Results for point defects in crystals that contain phosphorus: outward shift of the neighbours and maximum shift of a host atom

Using UPET at the PET-OMAD-S level, we calculated the outward shift of the neighbours and maximum shift of a host atom of 13 point defects in crystals that contain phosphorus. The results are tabulated below.

```json
[
  {"crystal": "TaNbAsP", "crystal structure": "Imm2", "defect": "As vacancy, cell of 35 atoms", "mean outward shift of neighbours (Å)": 0.0, "max. shift of a host atom (Å)": 0.05},
  {"crystal": "Al3GaPN3", "crystal structure": "P3m1", "defect": "Al-on-Ga antisite, cell of 32 atoms", "mean outward shift of neighbours (Å)": 0.0, "max. shift of a host atom (Å)": 0.05},
  {"crystal": "V5P3N", "crystal structure": "P6_3/mcm", "defect": "V vacancy (8-fold site), cell of 35 atoms", "mean outward shift of neighbours (Å)": -0.1, "max. shift of a host atom (Å)": 0.11},
  {"crystal": "CaPd2P2", "crystal structure": "I4/mmm", "defect": "P vacancy, cell of 24 atoms", "mean outward shift of neighbours (Å)": 0.1, "max. shift of a host atom (Å)": 0.11},
  {"crystal": "TaAsP", "crystal structure": "C2/m", "defect": "Ta vacancy, cell of 35 atoms", "mean outward shift of neighbours (Å)": 0.0, "max. shift of a host atom (Å)": 0.15},
  {"crystal": "NbAsP", "crystal structure": "C2/m", "defect": "As-on-Nb antisite, cell of 36 atoms", "mean outward shift of neighbours (Å)": 0.1, "max. shift of a host atom (Å)": 0.20},
  {"crystal": "InP", "crystal structure": "I-4m2", "defect": "In vacancy, +2% biaxial strain in the (001) plane, cell of 31 atoms", "mean outward shift of neighbours (Å)": -0.2, "max. shift of a host atom (Å)": 0.22},
  {"crystal": "Al2Ga3P5", "crystal structure": "R3m", "defect": "Ga vacancy (site 1 of 3), cell of 29 atoms", "mean outward shift of neighbours (Å)": -0.2, "max. shift of a host atom (Å)": 0.23},
  {"crystal": "Al5Sb2As2P", "crystal structure": "Cm", "defect": "Sb-on-Al antisite (next to 3 As and 1 Sb), cell of 30 atoms", "mean outward shift of neighbours (Å)": 0.2, "max. shift of a host atom (Å)": 0.26},
  {"crystal": "AlIn5P6", "crystal structure": "Cm", "defect": "In vacancy (site 2 of 5), cell of 23 atoms", "mean outward shift of neighbours (Å)": -0.1, "max. shift of a host atom (Å)": 0.29},
  {"crystal": "AlGaInSb2P", "crystal structure": "C222_1", "defect": "Ga vacancy, cell of 23 atoms", "mean outward shift of neighbours (Å)": -0.4, "max. shift of a host atom (Å)": 0.42},
  {"crystal": "AlIn3PN3", "crystal structure": "Pm", "defect": "N vacancy (site 1 of 3), cell of 31 atoms", "mean outward shift of neighbours (Å)": 0.2, "max. shift of a host atom (Å)": 0.50},
  {"crystal": "Al6PN5", "crystal structure": "P3m1", "defect": "P-on-N antisite (site 1 of 5), cell of 36 atoms", "mean outward shift of neighbours (Å)": 0.3, "max. shift of a host atom (Å)": 0.72}
]
```

No clear trend links the outward shift of the neighbours to the maximum shift of a host atom across this set. The mean maximum shift of a host atom is 0.35 Å among the 7 crystals that contain aluminium and 0.14 Å among the rest.